None of the values in this table are measured. The shear modulus and mean nearest-neighbour distance of these 12 crystals that contain tin come from PBE+D3(BJ) calculations carried out in the unnamed code.

```
crystal             shear modulus (GPa)  mean nearest-neighbour distance (Å)
VSnSe4 (P-3m1)                    18.70                                 2.61
HfSnSe2S2 (P2/m)                  19.16                                 2.61
Hf3SnSe8 (P-3m1)                  19.68                                 2.68
GeSn2Se3S3 (P31m)                 21.35                                 2.53
GeSnSe2S2 (P2_1/m)                22.17                                 2.52
SnO (P4/nmm)                      25.84                                 2.24
TiSnS4 (P-3m1)                    26.10                                 2.50
Ti2SnS6 (P-3m1)                   28.18                                 2.47
PtSnS4 (P-3m1)                    28.99                                 2.49
Nb2SnS6 (P-3m1)                   31.85                                 2.50
GeSnF8 (C2/m)                     33.28                                 1.87
Mg2SiSnO6 (R3)                    95.69                                 1.89
```

Of all the crystals listed, Hf3SnSe8 has the largest mean nearest-neighbour distance (2.68 Å) and GeSnF8 the smallest (1.87 Å). Here shear modulus and mean nearest-neighbour distance tend to go in opposite directions: where the shear modulus is higher, the mean nearest-neighbour distance is mostly smaller. A counterexample is Nb2SnS6, which has a higher shear modulus than SnO (31.85 GPa against 25.84 GPa) and still a mean nearest-neighbour distance that is larger (2.50 Å against 2.24 Å).